Results for point defects in crystals that contain nickel: distance to the site's neighbours, change in volume per atom and density of states near the Fermi level

Calculated with PBEsol in the unnamed plane-wave code, the distance to the site's neighbours, change in volume per atom and density of states near the Fermi level of 8 point defects in crystals that contain nickel are collected in the table below.

```
crystal,crystal structure,defect,mean distance to neighbours (Å),change in volume (%),DOS within 0.4 eV of the Fermi level (states/eV per atom)
Ni,fcc,3.7% W,2.471,1.687,1.454
Fe3Ni8Pt,Pmmm,12.5% Co,2.471,-0.149,0.837
NiSi,Pmmn,"Zn-doped, cell of 32 atoms",2.525,1.513,0.329
CoNiRu2,Pmmm,6.25% Fe,2.543,-0.611,1.319
Ta2Ni,I4/mcm,12.5% Co,2.561,-0.106,0.912
Ni2Ge,P6_3/mmc,"Co-doped, cell of 36 atoms",2.594,-0.134,0.586
Ti3NiSi4,Pm,6.25% Ge,2.616,0.257,0.515
Nb2Ni,I4/mcm,"Zr-doped, cell of 24 atoms",2.999,0.900,1.058
```

The distance to the site's neighbours does not follow the density of states near the Fermi level in any clear way here.